For 10 films with (111) faces, the density of states near the Fermi level and net spin moment per atom were calculated with revPBE. The program used was SIESTA 5.4.2. The table below shows the results. Before these calculations, the structures had been relaxed with PBEsol, which is a different method.

| crystal | crystal structure | film | DOS within 0.2 eV of the Fermi level (states/eV per atom) | net moment per atom (μB) |
|---|---|---|---|---|
| VNi2Si3(111) | – | 12 Å, V at the surface | 0.6 | 0.2 |
| K2MoCl6(111) | Fm-3m | 16.8 Å | 0.6 | 0.2 |
| Fe2Ni3Pt3(111) | – | 8 Å, Pt at the surface | 0.7 | 1.1 |
| Co(111) | fcc | 8.0 Å | 0.7 | 1.7 |
| FePd3(111) | Cu3Au type | 8.8 Å | 0.8 | 1.1 |
| FeNi3(111) | – | 8 Å, Ni at the surface | 0.8 | 1.2 |
| Fe3Ni(111) | Cu3Au type | 4.1 Å | 1.0 | 2.2 |
| Mn6Fe9Pt5(111) | – | 11 Å, Mn at the surface | 1.1 | 2.4 |
| Fe3Pt(111) | Cu3Au type | 8.5 Å | 1.1 | 2.2 |
| Fe9Pt5Ru6(111) | – | 11 Å, Ru at the surface | 1.3 | 1.2 |

As a rule of thumb for this table, the higher the density of states near the Fermi level, the larger the net spin moment per atom. Not every pair of crystals follows it. Fe9Pt5Ru6(111) and Fe3Ni(111) do not follow this tendency. Fe9Pt5Ru6(111) has the higher density of states near the Fermi level (1.3 states/eV per atom against 1.0 states/eV per atom), but its net spin moment per atom is smaller (1.2 μB against 2.2 μB). Split the table in two groups. The 7 crystals that contain iron have a mean density of states near the Fermi level of 1.0 states/eV per atom, and all others have a mean of 0.6 states/eV per atom.